The table below lists the elastic constant C13, elastic constant C33, elastic constant C12 and Young's modulus of 11 crystals of three elements, calculated with PBE+D3(BJ) in SIESTA 5.4.2.

```
crystal           C13 (GPa)  C33 (GPa)  C12 (GPa)  Young's modulus (GPa)
ZnGeN2 (R-3m)            81        406     114.03                 268.43
SiSnC2 (P6_3mc)          52        403      83.21                 279.84
MgSiN2 (P3m1)            66        328     104.88                 213.79
MgGeN2 (R3m)             51        291      87.89                 155.75
ZnHgS2 (P3m1)            50        123      51.83                  48.63
ZnCdTe2 (P3m1)           32         85      38.76                  42.15
Li2CuBr3 (P-3m1)         27         63      24.30                  48.79
BiSbSe3 (R3m)            32         56      25.47                  69.90
Rb3BrCl2 (P-6m2)         11         34      13.83                  17.18
Mg2PCl (R3m)             20         33      44.34                  29.20
Cs3BrCl2 (P-6m2)         10         30      12.13                  13.75
```

A higher elastic constant C13 mostly went together with a higher Young's modulus. The trend did not hold for ZnHgS2 compared with BiSbSe3. Although ZnHgS2 had the higher elastic constant C13 (50 GPa versus 32 GPa), its Young's modulus (48.63 GPa) was lower than that of BiSbSe3 (69.90 GPa). Averaged over the 3 crystals that contain nitrogen, the Young's modulus was 212.66 GPa. For the rest it was 68.68 GPa. SiSnC2 and MgGeN2 had nearly the same elastic constant C13 (52 GPa and 51 GPa) but clearly different Young's modulus: 279.84 GPa against 155.75 GPa.